# Crystals of space group Cm: transverse speed of sound, formation energy and minimum optical phonon frequency

The table below lists the transverse speed of sound, formation energy and minimum optical phonon frequency of 18 crystals of space group Cm, calculated with PET-OMat-S in UPET 0.3.1.

\begin{tabular}{lrrr}
\hline
crystal & transverse speed of sound (km/s) & formation energy (eV/atom) & min. optical phonon at Γ (cm⁻¹) \\
\hline
Ta5NbC2N4 & 3.7 & -0.897 & 147.3 \\
MgZnCd2Se4 & 1.9 & -0.788 & 40.5 \\
NaGaHg2Se3S & 1.5 & -0.520 & 16.9 \\
YInB2N4 & 2.8 & -0.487 & 84.1 \\
Al5Ga3As5N3 & 3.1 & -0.371 & 56.2 \\
VW3Si7Ge & 4.1 & -0.308 & 97.7 \\
WMo2C3 & 4.7 & -0.201 & 202.2 \\
Al3InSb3As & 2.4 & -0.180 & 37.2 \\
Ge5SnTe4Se2 & 1.8 & -0.169 & 34.8 \\
AlIn4BAs5P & 2.5 & -0.106 & 42.3 \\
Ga5BiSb4 & 2.2 & -0.100 & 27.8 \\
Ni3Sn2Bi2 & 1.8 & -0.082 & 69.7 \\
Nb3Co6CuW3 & 2.9 & -0.062 & 83.8 \\
In4Ni5Sn & 1.7 & -0.026 & 50.1 \\
Si7Ge5 & 3.9 & 0.018 & 65.2 \\
Co3Rh2Ir & 2.8 & 0.035 & 99.1 \\
InAgSn & 0.9 & 0.037 & 34.6 \\
Si10GeSn & 4.2 & 0.054 & 58.2 \\
\hline
\end{tabular}

The minimum optical phonon frequency and the formation energy appeared unrelated for this set. Of all entries, Si10GeSn had the highest formation energy (0.054 eV/atom) and Ta5NbC2N4 the lowest (-0.897 eV/atom).